Table of formation energy, elastic constant C33, maximum zone-centre phonon frequency without LO shift and elastic constant C13 for crystals that contain bismuth

This entry collects 10 crystals that contain bismuth. For each one I list the formation energy, elastic constant C33, maximum zone-centre phonon frequency without LO shift and elastic constant C13, calculated in UPET at the PET-OMat-S level.

| crystal | structure | formation energy (eV/atom) | C33 (GPa) | max. phonon at Γ, no LO shift (cm⁻¹) | C13 (GPa) |
|---|---|---|---|---|---|
| ZrCdBi2 | R-3m | -0.05 | 30.25 | 169.46 | 9 |
| Mg4PbBi2P2 | P4/mmm | -0.17 | 52.70 | 341.50 | 22 |
| Al2BiP | P3m1 | -0.13 | 106.43 | 412.03 | 31 |
| Ga2InBiAs2 | P3m1 | -0.09 | 85.58 | 224.58 | 31 |
| SrAg2BiP | I4mm | -0.34 | 56.90 | 175.14 | 42 |
| Nd2GaAu2Bi | P-6m2 | -0.68 | 68.75 | 157.30 | 44 |
| Cr2BiSb | P-6m2 | 0.27 | 91.59 | 229.33 | 54 |
| MnFeBi | P-62m | 0.57 | 96.11 | 209.07 | 72 |
| Zr2Co2BiSb | R3m | -0.59 | 204.33 | 231.41 | 78 |
| CoRhBiAs | P3m1 | -0.07 | 162.21 | 239.95 | 106 |

Of all rows, MnFeBi shows the highest formation energy, at 0.57 eV/atom. The lowest formation energy belongs to Nd2GaAu2Bi, at -0.68 eV/atom. I checked whether the elastic constant C13 tracks the formation energy, and in this set it does not in any clear way. A caveat: calculations of this kind don't show which of these crystals can be made, and a few exist only in theory.